The table below holds the maximum gap near the Fermi level and maximum atomic spin moment for 12 point defects in crystals that contain hydrogen. All values are computed with PBE in GPAW.

| crystal | crystal structure | defect | max. gap near the Fermi level (eV) | max. spin moment of an atom (μB) |
|---|---|---|---|---|
| CuAsH2O4 | Pna2_1 | H vacancy (site 2 of 2), cell of 31 atoms | 0.59 | 0.236 |
| ZrV2H2O6 | – | V vacancy, sheet, cell of 32 atoms | 0.76 | 0.362 |
| LiH | rock salt | Co-doped, cell of 54 atoms | 0.97 | 1.485 |
| RbNaH2O2 | Pm | N-doped, +1% biaxial strain in the (001) plane, cell of 36 atoms | 1.05 | 0.310 |
| ZrP2H2O6 | – | H vacancy, sheet, cell of 32 atoms | 1.63 | 0.259 |
| InHO2 | Pmn2_1 | Zn-doped, cell of 32 atoms | 1.75 | 0.106 |
| NaLi3H4 | Pm-3m | Hg-doped, cell of 64 atoms | 2.28 | 0.262 |
| AlH3 | Pnnm | Al vacancy (site 1 of 2), cell of 47 atoms | 2.36 | 0.113 |
| K2HCl | R-3m | H vacancy, cell of 27 atoms | 2.39 | 0.009 |
| MgAs2H4O8 | P-1 | Si-doped, cell of 30 atoms | 3.54 | 0.191 |
| NaH | I4/mmm | Na vacancy, +1% biaxial strain in the (001) plane, cell of 31 atoms | 3.62 | 0.025 |
| KH3F4 | R-3c | F vacancy (next to 3 H), cell of 31 atoms | 4.97 | 0.061 |

I find the largest maximum gap near the Fermi level for the F vacancy in KH3F4 (4.97 eV) and the smallest maximum gap near the Fermi level for the H vacancy in CuAsH2O4 (0.59 eV). On the whole, a larger maximum gap near the Fermi level goes with a smaller maximum atomic spin moment in this table. Against this tendency, the maximum atomic spin moment of N-doped RbNaH2O2 (0.310 μB) is larger than that of the H vacancy in CuAsH2O4 (0.236 μB), although N-doped RbNaH2O2 has a larger maximum gap near the Fermi level (1.05 eV against 0.59 eV). Of the crystals in the table, 6 contain oxygen. Their mean maximum gap near the Fermi level is 1.55 eV, while the others average 2.77 eV.